# Sheets that contain phosphorus and their mean nearest-neighbour distance, layer spacing and energy above the bulk

This update covers 10 sheets that contain phosphorus, with the mean nearest-neighbour distance, layer spacing and energy above the bulk of each calculated with PBE+D3(BJ) in GPAW 26.7.0.

```
crystal,form,mean nearest-neighbour distance (Å),layer spacing (Å),energy above the bulk (J/m²)
In2PBr,2 layers,2.66,11.30,0.21
Hg2PI,2 layers,2.62,7.70,0.30
Zn2PBr,4 layers,2.36,6.79,0.32
Be2PI,3 layers,2.18,6.63,0.50
ZrPI,3 layers,2.70,6.31,0.64
MoPBr,4 layers,2.49,6.17,1.11
TiPI,4 layers,2.56,6.04,0.71
PtPBr,3 layers,2.48,6.02,0.41
Fe2PBr,2 layers,2.35,5.77,0.56
InP,2 layers,2.68,4.35,0.87
```

The layer spacing ranges from 4.35 Å for InP up to 11.30 Å for In2PBr. As a rough rule here, the higher the energy above the bulk, the smaller the layer spacing. The trend does not hold for ZrPI compared with PtPBr. With 0.64 J/m² against 0.41 J/m², ZrPI has the higher energy above the bulk, but its layer spacing of 6.31 Å is larger than that of PtPBr, which is 6.02 Å. The same happens with MoPBr and Fe2PBr. At 1.11 J/m², MoPBr has the higher energy above the bulk (0.56 J/m² for Fe2PBr), and still its layer spacing of 6.17 Å is larger than the 5.77 Å found for Fe2PBr.